# Point defects in crystals that contain nickel: calculated maximum atomic spin moment and density of states near the Fermi level

For 15 point defects in crystals that contain nickel I computed the maximum atomic spin moment and density of states near the Fermi level with LDA. The calculations were carried out in SIESTA 5.4.2, and the table summarizes the results. All calculations start from structures that I relaxed previously with PBE.

```
crystal      crystal structure                                           defect  max. spin moment of an atom (μB)  DOS within 0.4 eV of the Fermi level (states/eV per atom)
Ni4Si3Ge                    Pm                       Co-doped, cell of 32 atoms                              1.53                                                      0.416
Zn2Al3Ni5               P4/mmm                                           20% Fe                              2.38                                                      0.580
Co2NiCu3                 P-3m1                                           25% Pd                              1.61                                                      0.857
Fe2NiPt                   Cmmm                                         12.5% Co                              2.76                                                      0.861
CoNiF4                    Cmmm                       Fe-doped, cell of 24 atoms                              3.75                                                      0.863
MnFe2Ni7Pd2                 Pm                                         14.3% Al                              3.35                                                      0.886
Fe2Ni                   I4/mmm                                         11.1% Zn                              2.48                                                      0.903
TiCdNiTe4                    –              Cd vacancy, sheet, cell of 27 atoms                              0.01                                                      0.907
FeCoNiPt                  Pmmm  12.5% Au, −1% biaxial strain in the (001) plane                              2.89                                                      0.911
GaNi3               Cu3Au type                       Sn-doped, cell of 32 atoms                              0.00                                                      1.002
MnFeNi2                 P4/mmm                                           25% Cu                              3.10                                                      1.070
Fe2CoNi                   Pmmm                                           25% Pt                              2.63                                                      1.079
FeNi3                   I4/mmm                                           20% Zn                              2.78                                                      1.082
Co2NiRh                   Pmm2                                           25% Ru                              1.59                                                      1.464
Ni3Pd                   P4/mmm                                           25% Ag                              0.68                                                      1.592
```

The densities of states near the Fermi level and maximum atomic spin moments in the table do not vary together in any evident manner.